Calculations with TPSS in Quantum ESPRESSO were performed for 16 crystals of two elements, and the resulting density of states near the Fermi level and net spin moment per atom are collected in the table below. The geometries were taken from an earlier relaxation with PBEsol.

| crystal | structure | DOS within 0.2 eV of the Fermi level (states/eV per atom) | net moment per atom (μB) |
|---|---|---|---|
| CoSi | Pmmn | 0.54 | 0.2 |
| YNi5 | P6/mmm | 0.92 | 0.2 |
| CoSi | CsCl type | 0.73 | 0.3 |
| Fe2O3 | R-3c | 0.47 | 0.4 |
| MoP | zinc blende | 0.70 | 0.5 |
| Ni2Pt | P-3m1 | 1.45 | 0.6 |
| Ni2Pd | P-3m1 | 1.53 | 0.6 |
| FeSi | rock salt | 1.35 | 0.8 |
| FeSi | P6_3/mmc | 0.89 | 0.8 |
| NiO | zinc blende | 0.76 | 1.0 |
| CoRh | Cmcm | 1.07 | 1.3 |
| CrN | rock salt | 0.83 | 1.3 |
| FeCu | P4/mmm | 0.83 | 1.4 |
| FeNi | P4/mmm | 0.57 | 1.6 |
| FePt | P4/mmm | 0.62 | 1.7 |
| FeCo | P2_1/m | 0.72 | 2.2 |

A mean net spin moment per atom of 1.3 μB is found for the 7 crystals that contain iron, compared with 0.7 μB for the rest. The values of the net spin moment per atom and of the density of states near the Fermi level show no evident relation to each other in this table.